The linear thermal expansion coefficient at 300 K and minimum optical phonon frequency of crystals of two elements from calculation

The linear thermal expansion coefficient at 300 K and minimum optical phonon frequency reported here for 10 crystals of two elements are calculated values. I obtained them with PBEsol, as implemented in Quantum ESPRESSO, and list them in the table. Unlike the other columns, the mean atomic mass is not a result of the calculations but is fixed by the formula.

\begin{tabular}{lrrrr}
\hline
crystal & structure & mean atomic mass (u) & linear thermal expansion at 300 K (×10⁻⁶/K) & min. optical phonon at Γ (cm⁻¹) \\
\hline
AlAg & NiAs type & 67 & 18 & 54.17 \\
PdTe & NiAs type & 117 & 12 & 82.59 \\
Ta3Sb & Pm-3n & 166 & 7 & 88.65 \\
PtMo & Pmma & 146 & 6 & 97.46 \\
NaZn2 & cubic Laves & 51 & 31 & 100.43 \\
PtSn2 & fluorite & 144 & 12 & 131.29 \\
OsP4 & P2\_1/c & 63 & 5 & 144.26 \\
CO2 & P4\_32\_12 & 15 & 6 & 157.57 \\
MoP & NiAs type & 63 & 6 & 177.60 \\
RuB2 & Fddd & 41 & 5 & 272.70 \\
\hline
\end{tabular}

The minimum optical phonon frequency and the linear thermal expansion coefficient at 300 K broadly run against each other in this table. A higher minimum optical phonon frequency usually comes with a smaller linear thermal expansion coefficient at 300 K. The trend breaks down for NaZn2 relative to PdTe. Its minimum optical phonon frequency is higher, at 100.43 cm⁻¹ against 82.59 cm⁻¹, but its linear thermal expansion coefficient at 300 K is larger, at 31 ×10⁻⁶/K against 12 ×10⁻⁶/K. A further exception is found for PtSn2 and PtMo: PtSn2 has the higher minimum optical phonon frequency (131.29 cm⁻¹ against 97.46 cm⁻¹), yet its linear thermal expansion coefficient at 300 K of 12 ×10⁻⁶/K is larger than the 6 ×10⁻⁶/K of PtMo.